Vanadium-doped crystals: calculated change in volume per atom and distance to the site's neighbours

Using the chgnet package at the CHGNet 0.3.0 level, we have calculated the change in volume per atom and distance to the site's neighbours of 10 vanadium-doped crystals. The results are collected in the table below.

| crystal | crystal structure | defect | change in volume (%) | mean distance to neighbours (Å) |
|---|---|---|---|---|
| GeO2 | P3_121 | V-doped, cell of 27 atoms | 1.49 | 1.78 |
| WMoO6 | P4mm | V-doped, −1.5% biaxial strain in the (001) plane, cell of 32 atoms | 1.06 | 1.82 |
| ZnS | P6_3mc | V-doped, cell of 32 atoms | 0.45 | 2.38 |
| BaSrTi2O6 | R3m | V-doped, cell of 40 atoms | -0.51 | 1.99 |
| TaAl3 | I4/mmm | V-doped, cell of 36 atoms | -0.79 | 2.76 |
| TiPN3 | Amm2 | V-doped, cell of 30 atoms | -0.93 | 1.94 |
| HfSn3O8 | C222 | V-doped, cell of 48 atoms | -1.14 | 2.01 |
| MgCdSn2O6 | R3 | V-doped, cell of 40 atoms | -1.31 | 2.02 |
| MgZnMo2O8 | P2 | V-doped, cell of 24 atoms | -1.46 | 1.80 |
| TaNbO5 | Immm | V-doped, cell of 28 atoms | -1.98 | 1.94 |

Values of the distance to the site's neighbours range from 1.78 Å for V-doped GeO2 to 2.76 Å for V-doped TaAl3. Comparison of the distance to the site's neighbours with the change in volume per atom reveals no consistent trend across these crystals. Among the 7 crystals that contain oxygen, the mean distance to the site's neighbours is 1.91 Å. The remaining crystals have a mean of 2.36 Å.